### Calculated formation energy and volume per atom for crystals of space group C2/m that contain germanium

This record gives calculated formation energy and volume per atom for 9 crystals of space group C2/m that contain germanium. The calculations were run in MACE 0.3.16 with MACE-MPA-0.

| crystal | formation energy (eV/atom) | volume per atom (Å³) |
|---|---|---|
| Ge3Sn2 | 0.0523 | 27.8 |
| Ga4GeO8 | -1.9673 | 11.3 |
| CaHfRu4Ge4 | -0.4267 | 17.6 |
| SiGe6 | 0.0061 | 22.8 |
| Ge5Se3S2 | -0.2065 | 21.7 |
| Si5Ge | 0.0050 | 21.0 |
| Si4Ge | 0.0041 | 21.0 |
| SiGeSn2O8 | -1.9684 | 10.6 |
| Ta6WGe7 | 0.0151 | 17.7 |

- The volume per atom was largest for Ge3Sn2 (27.8 Å³) and smallest for SiGeSn2O8 (10.6 Å³).
- As a rule, where the volume per atom was larger, the formation energy was higher too.
- Ge5Se3S2 and Ta6WGe7 went against this trend. Ge5Se3S2 had the larger volume per atom of the two (21.7 Å³ against 17.7 Å³), yet its formation energy was lower: -0.2065 eV/atom against 0.0151 eV/atom.